What follows is a table of band gaps for 7 crystals that contain bromine, computed with PBE+D3 in GPAW. Before these runs, all structures were relaxed with PBE. Mean atomic mass in the table comes from the formula, not from the calculations.

| crystal | structure | mean atomic mass (u) | band gap (eV) |
|---|---|---|---|
| Hg2PBr | R3m | 128.01 | 0.00 |
| Cs2LiLaBr6 | Fm-3m | 89.11 | 3.84 |
| Rb2SnBr5Cl | I4mm | 80.51 | 1.37 |
| Ag2BrF | Pmmn | 78.66 | 0.00 |
| Sr2IBrCl2 | R3m | 75.49 | 4.25 |
| Rb2SnBr3Cl3 | Fmm2 | 70.63 | 1.65 |
| Cu2BrF | Pmmn | 56.50 | 0.00 |

For these crystals, knowing the mean atomic mass tells you little about the band gap. As a rule, PBE+D3 underestimates band gaps compared with measurement.